### The electron–phonon coupling constant and lattice parameter a of crystals of space group Pm-3m from calculation

Below are the electron–phonon coupling constant and lattice parameter a of 8 crystals of space group Pm-3m, obtained from r2SCAN calculations in the unnamed plane-wave code.

```
crystal,electron–phonon coupling λ,a (Å)
La3SnO,0.8,5.0604
Hf4BN3,0.6,4.5912
Ba3MgO,0.6,5.5938
La3YO,0.5,5.1930
Ca3GeN,0.4,4.7914
Hf4O,0.4,4.4939
ScRh3B,0.3,4.0915
InNi3N,0.3,3.8374
```

Crystals with a larger lattice parameter a tend to have a larger electron–phonon coupling constant as well. Compared with La3SnO, Ba3MgO has a larger lattice parameter a (5.5938 Å against 5.0604 Å) but a smaller electron–phonon coupling constant (0.6 against 0.8), contrary to the trend. Averaged over the 4 crystals that contain oxygen, the electron–phonon coupling constant is 0.6, against 0.4 for the rest.